Computed lattice parameter a and lattice parameter b for a set of crystals of space group P2/m that contain selenium

This data set lists the lattice parameter a and lattice parameter b of 9 crystals of space group P2/m that contain selenium, all calculated with vdW-DF-cx in SIESTA 5.4.2.

```
crystal     a (Å)  b (Å)
Pb8SeS7     7.329   4.23
Cd8SeS7     6.674   3.85
HfTeSe      6.482   3.80
GeSnSe4     6.077   3.78
ZrTiSn2Se8  6.076   3.76
HfPtSe4     5.996   3.75
SnSeS       5.834   3.80
WSnSe4      5.803   3.60
PdWSe4      5.620   3.51
```

The lattice parameter a is largest for Pb8SeS7, with 7.329 Å, and smallest for PdWSe4, with 5.620 Å. A larger lattice parameter b mostly goes together with a larger lattice parameter a in this set, with some exceptions. Set against ZrTiSn2Se8, SnSeS breaks the pattern: with 3.80 Å its lattice parameter b is larger than the 3.76 Å of ZrTiSn2Se8, but with 5.834 Å its lattice parameter a is smaller than the 6.076 Å of ZrTiSn2Se8.